Crystals that contain nitrogen compared by band gaps

Calculations with HSE06 in the unnamed plane-wave code gave the band gaps of the 13 crystals that contain nitrogen in this table. Before these calculations, the crystal structures were relaxed with PBE. Unlike the other columns, the mean atomic mass comes from the formula, not from the calculations.

\begin{tabular}{lrrr}
\hline
crystal & structure & band gap (eV) & mean atomic mass (u) \\
\hline
ScAlN2 & Cm & 4.20 & 25.0 \\
ScAlN2 & Pmc2\_1 & 4.18 & 25.0 \\
Sc2Al3BN6 & P3m1 & 3.58 & 22.1 \\
Zr3Si3N8 & Imm2 & 2.05 & 33.6 \\
Sc2AlN3 & Immm & 1.61 & 26.5 \\
YScInN3 & P3m1 & 2.25 & 48.5 \\
GaN & wurtzite & 2.95 & 41.9 \\
VWN2 & P4/mmm & 0.00 & 65.7 \\
CrW4MoN6 & P1 & 0.00 & 80.6 \\
ZrHfCrN3 & I4mm & 0.00 & 60.6 \\
Y2Sc2AlIn3N8 & P2 & 2.15 & 47.0 \\
ZrNbCrN3 & P3m1 & 0.00 & 46.4 \\
Sn2Pb2N3F3 & Pmmm & 0.72 & 75.1 \\
\hline
\end{tabular}

Where the mean atomic mass is higher, the band gap tends to be smaller. The tendency does not hold for YScInN3 against Sc2AlN3. With a mean atomic mass of 48.5 u against 26.5 u, YScInN3 still has a band gap of 2.25 eV, which is larger than the 1.61 eV of Sc2AlN3.

The tendency fails for Sn2Pb2N3F3 and ZrNbCrN3 too. With 75.1 u against 46.4 u, the mean atomic mass of Sn2Pb2N3F3 is higher, yet its band gap, 0.72 eV, is larger than the 0.00 eV found for ZrNbCrN3. A near-equal mean atomic mass (47.0 u against 46.4 u) does not give Y2Sc2AlIn3N8 and ZrNbCrN3 a similar band gap. It is 2.15 eV for Y2Sc2AlIn3N8 and 0.00 eV for ZrNbCrN3.